**Table of density and density of states near the Fermi level for crystals that contain silicon**

For 12 crystals that contain silicon, the density and density of states near the Fermi level were calculated with LDA, using VASP, and are summarised in the table. Mean atomic masses were determined from the formulae and are not outputs of the calculations.

```json
[
  {"crystal": "SrSi", "structure": "Cmcm", "density (g/cm³)": 3.7, "DOS within 0.2 eV of the Fermi level (states/eV per atom)": 0.39, "mean atomic mass (u)": 57.85},
  {"crystal": "VSiC2", "structure": "P3m1", "density (g/cm³)": 4.0, "DOS within 0.2 eV of the Fermi level (states/eV per atom)": 0.24, "mean atomic mass (u)": 25.76},
  {"crystal": "CoPdSi4", "structure": "R-3m", "density (g/cm³)": 5.6, "DOS within 0.2 eV of the Fermi level (states/eV per atom)": 0.17, "mean atomic mass (u)": 46.28},
  {"crystal": "NbSi2", "structure": "P6_222", "density (g/cm³)": 5.8, "DOS within 0.2 eV of the Fermi level (states/eV per atom)": 0.39, "mean atomic mass (u)": 49.69},
  {"crystal": "NiPtRuSi6", "structure": "P3m1", "density (g/cm³)": 6.7, "DOS within 0.2 eV of the Fermi level (states/eV per atom)": 0.26, "mean atomic mass (u)": 58.15},
  {"crystal": "RuMoSi3Ge", "structure": "P4mm", "density (g/cm³)": 7.3, "DOS within 0.2 eV of the Fermi level (states/eV per atom)": 0.47, "mean atomic mass (u)": 58.98},
  {"crystal": "VWSi4", "structure": "F222", "density (g/cm³)": 7.5, "DOS within 0.2 eV of the Fermi level (states/eV per atom)": 0.51, "mean atomic mass (u)": 57.85},
  {"crystal": "Fe4Si3Sn", "structure": "R3", "density (g/cm³)": 7.6, "DOS within 0.2 eV of the Fermi level (states/eV per atom)": 1.02, "mean atomic mass (u)": 53.29},
  {"crystal": "Nb3Si", "structure": "Cu3Au type", "density (g/cm³)": 7.8, "DOS within 0.2 eV of the Fermi level (states/eV per atom)": 1.00, "mean atomic mass (u)": 76.70},
  {"crystal": "PdPtSiGe", "structure": "Pmn2_1", "density (g/cm³)": 11.0, "DOS within 0.2 eV of the Fermi level (states/eV per atom)": 0.25, "mean atomic mass (u)": 100.55},
  {"crystal": "Ta2SiGe", "structure": "Cmmm", "density (g/cm³)": 12.2, "DOS within 0.2 eV of the Fermi level (states/eV per atom)": 0.42, "mean atomic mass (u)": 115.65},
  {"crystal": "Pt4SiGe", "structure": "P4/mmm", "density (g/cm³)": 15.5, "DOS within 0.2 eV of the Fermi level (states/eV per atom)": 0.26, "mean atomic mass (u)": 146.84}
]
```

A general tendency is seen: as the density becomes higher, the mean atomic mass mostly becomes higher too. The tendency does not hold for Fe4Si3Sn compared with NiPtRuSi6. With density values of 7.6 g/cm³ and 6.7 g/cm³, their mean atomic masses are 53.29 u and 58.15 u, so the mean atomic mass of Fe4Si3Sn is lower. For NiPtRuSi6, heavier atoms are found than for Fe4Si3Sn, yet a lower density. More room is taken up per atom in NiPtRuSi6, 14.433 Å³ against 11.670 Å³, which fully explains this because density is mean atomic mass over volume per atom.